# Mean nearest-neighbour distance and formation energy of crystals of three elements

For this table we took 14 crystals of three elements and ran PBE calculations in VASP to get their mean nearest-neighbour distance and formation energy. The mean atomic mass was simply worked out from each formula and was not part of the calculated results.

```
crystal    structure  mean atomic mass (u)  mean nearest-neighbour distance (Å)  formation energy (eV/atom)
ScIn5N6         Pmm2                    59                               2.1599                      -0.180
NaCuF2        P4/mmm                    31                               2.2751                      -1.742
Zn2SeS          Ima2                    60                               2.3922                      -0.744
CaPdCl6          R-3                    45                               2.4055                      -1.085
Si3Ge4Pb        P3m1                    73                               2.4623                       0.155
Zn4Ni5Si      P4/mmm                    58                               2.4769                      -0.310
Al3In3Ni4       P2/m                    66                               2.4794                      -0.357
Ag6SeC         P-6m2                    92                               2.4838                       0.637
Al3NiRu2        Pmmm                    57                               2.5406                      -0.710
BaZn2Si2        Imm2                    65                               2.7517                      -0.212
Si2GePb5          Cm                   146                               2.7672                       0.373
Mg2CdSb2       P-3m1                    81                               2.9291                      -0.199
KNa3Au8         P3m1                   140                               2.9675                      -0.336
Sn3Pb4Te7       C2/m                   148                               3.2300                      -0.357
```

As a tendency rather than a strict rule, the crystals with the higher mean atomic masses also had the larger mean nearest-neighbour distances. Si3Ge4Pb and Al3NiRu2 were among the cases that broke the trend. With 73 u, Si3Ge4Pb had a mean atomic mass that was higher than the 57 u of Al3NiRu2, and still its mean nearest-neighbour distance of 2.4623 Å was smaller than the 2.5406 Å of Al3NiRu2.

ScIn5N6 and CaPdCl6 broke the pattern too: ScIn5N6 had the higher mean atomic mass, 59 u against 45 u, yet its mean nearest-neighbour distance was smaller, 2.1599 Å against 2.4055 Å. Sn3Pb4Te7 stood out with the largest mean nearest-neighbour distance of the set, 3.2300 Å, and ScIn5N6 with the smallest mean nearest-neighbour distance, 2.1599 Å.